The maximum atomic spin moment, density and mean nearest-neighbour distance of crystals that contain bromine

The following table gives calculated values for 10 crystals that contain bromine: the maximum atomic spin moment, density and mean nearest-neighbour distance, obtained with PBEsol in VASP.

| crystal | structure | max. spin moment of an atom (μB) | density (g/cm³) | mean nearest-neighbour distance (Å) |
|---|---|---|---|---|
| Fe2SbBr | R-3m | 2.4 | 6.5 | 2.643 |
| PrBrO | P4/nmm | 1.9 | 6.4 | 2.598 |
| Mn2PBr | R-3m | 2.7 | 5.6 | 2.419 |
| CrCoBr4 | Cmmm | 3.2 | 5.3 | 2.516 |
| VMnP2Br2 | Pm | 1.6 | 5.1 | 2.321 |
| Y6CoBr10 | P-1 | 0.1 | 4.5 | 2.739 |
| CaFeBrO2 | C2/m | 3.3 | 4.2 | 2.202 |
| Cs4LiCoBr8 | P4/mmm | 1.5 | 3.5 | 2.764 |
| K3MoBr6 | Fm-3m | 2.4 | 3.3 | 2.885 |
| MgVPBr | Pmm2 | 2.4 | 3.2 | 2.424 |

No clear connection between the mean nearest-neighbour distance and the density can be read from this table. Mn2PBr and MgVPBr have nearly the same mean nearest-neighbour distance (2.419 Å and 2.424 Å), but clearly different values of density: 5.6 g/cm³ and 3.2 g/cm³. With 6.5 g/cm³, the density of Fe2SbBr is the highest in the table. The density of MgVPBr, 3.2 g/cm³, is the lowest.